### Computed work function and density of states near the Fermi level for films that contain titanium

We calculated the work function and density of states near the Fermi level of 9 films that contain titanium with PBE in Quantum ESPRESSO. The results are collected in the table. All calculations start from structures relaxed with PBEsol.

\begin{tabular}{lrrrr}
\hline
crystal & crystal structure & film & work function (eV) & DOS within 0.2 eV of the Fermi level (states/eV per atom) \\
\hline
Ti2N(110) & I4\_1/amd & 7.3 Å & 3.32 & 0.90 \\
ZrTi2(10-10) & P6/mmm & 4.0 Å & 3.58 & 2.55 \\
Ti2CuAg(110) & P4mm & 8.9 Å & 4.30 & 0.87 \\
TiW4(100) & C2/m & 12.8 Å & 4.41 & 0.68 \\
TiNbMo2(010) & Imm2 & 8.8 Å & 4.43 & 1.09 \\
TiAl2Ni3(11-20) & P-3m1 & 8.2 Å & 4.49 & 0.58 \\
TiSi2(001) & Cmcm & 8.9 Å & 4.49 & 0.35 \\
LiTiS2(10-10) & P-3m1 & 5.9 Å & 4.68 & 0.78 \\
TiPd3(111) & Cu3Au type & 6.7 Å & 4.89 & 0.47 \\
\hline
\end{tabular}

In general, the work function is smaller where the density of states near the Fermi level is higher. TiNbMo2(010) does not follow this tendency: its density of states near the Fermi level is higher than that of Ti2CuAg(110) (1.09 states/eV per atom compared with 0.87 states/eV per atom), yet its work function is larger (4.43 eV compared with 4.30 eV). The density of states near the Fermi level ranges from 0.35 states/eV per atom for TiSi2(001) to 2.55 states/eV per atom for ZrTi2(10-10).